Crystals of four elements: density of states near the Fermi level and degree of spin polarisation near the Fermi level

We calculate the density of states near the Fermi level and degree of spin polarisation near the Fermi level of 14 crystals of four elements. We use PBE and run the calculations in FLEUR MaX-R8.1. The table below shows the results. The geometries are those relaxed with PBEsol, not with the method used for the values.

\begin{tabular}{lrrr}
\hline
crystal & structure & DOS within 0.2 eV of the Fermi level (states/eV per atom) & degree of spin polarisation (\%) \\
\hline
AlCoNiCu & P4mm & 0.84 & 52 \\
MnFe3Pd2Pt2 & Pmmm & 1.08 & 42 \\
LiReBiSb & I4/mmm & 0.71 & 5 \\
Rb2KVF6 & Fm-3m & 0.76 & 100 \\
PrNi2B2C & I4/mmm & 1.56 & 70 \\
MnAl2ReSn2 & P-4m2 & 0.34 & 31 \\
NbFeCoSi & F-43m & 0.31 & 87 \\
Mn2FeNi4Pt & Pmm2 & 1.13 & 22 \\
ErCoAuB2 & I-4m2 & 3.28 & 83 \\
BaMnPF & P4/nmm & 0.60 & 74 \\
Co3NiSiGe & P3m1 & 0.81 & 8 \\
BaZrFe2O6 & P4/mmm & 0.52 & 62 \\
MnCoCu2O4 & I-4m2 & 0.40 & 45 \\
InCo6BiN2 & P4/mmm & 0.72 & 61 \\
\hline
\end{tabular}

The degree of spin polarisation near the Fermi level of Rb2KVF6 is 100 %. This is the highest value here. The lowest value belongs to LiReBiSb, at 5 %. Compare the density of states near the Fermi level with the degree of spin polarisation near the Fermi level. No clear trend links them in this set. A similar density of states near the Fermi level does not mean a similar degree of spin polarisation near the Fermi level. LiReBiSb has 0.71 states/eV per atom and InCo6BiN2 has 0.72 states/eV per atom, but the degree of spin polarisation near the Fermi level is 5 % for LiReBiSb and 61 % for InCo6BiN2.